The table contains 9 crystals that contain carbon together with their density, volume per atom and formation energy, which were calculated with PBEsol in VASP 6.6.1. No calculation was needed for the mean atomic mass, as it was obtained from the formula of each crystal.

```
crystal     structure  mean atomic mass (u)  density (g/cm³)  volume per atom (Å³)  formation energy (eV/atom)
HfSi6C7           R3m                  30.8            4.628                11.047                       −0.17
Ti3CdC          Pm-3m                  53.6            6.042                14.733                       −0.51
ZrNbSiC           R3m                  56.1            6.300                14.775                       −0.63
Zr3Fe6Sn2C      P-3m1                  71.5            8.798                13.497                        0.10
TaNb2WC4         Pmm2                  74.8           11.232                11.063                       −0.22
Ta2NbC3         P-6m2                  81.8           10.514                12.920                       −0.44
Ta4MoC5          R-3m                  88.0           13.516                10.809                       −0.52
Ta2C             Pbcn                 124.6           15.216                13.601                       −0.62
Ta4CN            P312                 125.0           15.538                13.355                       −0.87
```

The density ranged from 4.628 g/cm³ for HfSi6C7 to 15.538 g/cm³ for Ta4CN. When the crystals were compared, those with a higher mean atomic mass mostly also had a higher density. An exception to this was Ta2NbC3: its mean atomic mass (81.8 u) was higher than that of TaNb2WC4 (74.8 u), but its density (10.514 g/cm³) was lower than that of TaNb2WC4 (11.232 g/cm³). Even with heavier atoms, Ta2NbC3 ended up less dense than TaNb2WC4. The reason was the volume per atom, which was 12.920 Å³ for Ta2NbC3 and only 11.063 Å³ for TaNb2WC4. Splitting the table into the 5 crystals that contain tantalum and the rest gave a mean density of 13.203 g/cm³ for the first group and 6.442 g/cm³ for the second.